Calculations with G0W0@PBE in VASP 6.6.1 gave the band gaps of 14 crystals of three elements. The table below shows the results. Before the calculations, all structures were relaxed with PBEsol. The mean atomic mass comes from the formula alone, not from the calculations.

```
crystal                mean atomic mass (u)  band gap (eV)
ScAl2N3 (P3m1)                         23.5            4.1
SnC3O8 (C2)                            23.6            5.3
Al3GaO6 (R-3)                          24.7            7.3
LiNbF6 (R-3)                           26.7            9.6
Zr3TiO8 (I-42m)                        37.5            5.1
Al2AsP (Pmn2_1)                        40.0            2.4
CaSb2O6 (P-31m)                        42.2            4.9
Al5InAs6 (P3m1)                        58.3            1.5
MgPbN2 (R-3m)                          64.9            0.6
GaIn2P3 (Imm2)                         65.4            1.5
TiPdGe (half-Heusler)                  75.6            0.8
CsK2Sb (Heusler)                       83.2            1.9
Rb2Pt3S4 (Fmmm)                        98.3            2.4
ZrCoBi (half-Heusler)                 119.7            1.2
```

Among these crystals, the band gap is largest for LiNbF6 and smallest for MgPbN2. The values are 9.6 eV and 0.6 eV. The mean atomic mass and the band gap tend to move in opposite directions. A higher mean atomic mass usually goes with a smaller band gap. Compare Rb2Pt3S4 and MgPbN2. The mean atomic mass is 98.3 u for Rb2Pt3S4 and 64.9 u for MgPbN2. The band gap is 2.4 eV for Rb2Pt3S4 and 0.6 eV for MgPbN2. So Rb2Pt3S4 has the higher mean atomic mass but the larger band gap. The table holds 4 crystals that contain oxygen. The mean band gap is 5.7 eV for these and 2.6 eV for the rest.